## Crystals of space group Cm: minimum direct gaps

We calculated the minimum direct gaps of 13 crystals of space group Cm with PBEsol, using SIESTA 5.4.2. The table collects the results. The mean atomic mass is read off the formula. It is not an output of the calculations.

```
crystal     minimum direct gap (eV)  mean atomic mass (u)
Al7BN8                         4.08                  19.5
SiC                            2.34                  20.0
Zr2TiGeO8                      3.43                  35.9
Sc2GaInO6                      3.45                  37.0
LaAs3O8                        2.43                  41.0
ScIn3B2N6                      0.55                  41.3
K2TaNbO6                       2.06                  44.8
Al4Sb2AsP                      1.03                  57.2
Zn6Cd2SeS7                     1.65                  57.5
AlGaIn4P6                      1.05                  61.8
MgZnSe2                        1.98                  61.9
AlGa4SbAs4                     0.44                  72.7
Ge3SnTe4                       0.28                 105.9
```

Crystals with a higher mean atomic mass mostly have a smaller minimum direct gap. MgZnSe2 and ScIn3B2N6 go against this. MgZnSe2 has the higher mean atomic mass, 61.9 u to 41.3 u, while its minimum direct gap of 1.98 eV is larger than the 0.55 eV of ScIn3B2N6. The minimum direct gap ranges from 0.28 eV for Ge3SnTe4 up to 4.08 eV for Al7BN8. Split the table: 4 crystals contain oxygen. Their mean minimum direct gap is 2.84 eV, against 1.49 eV for the rest.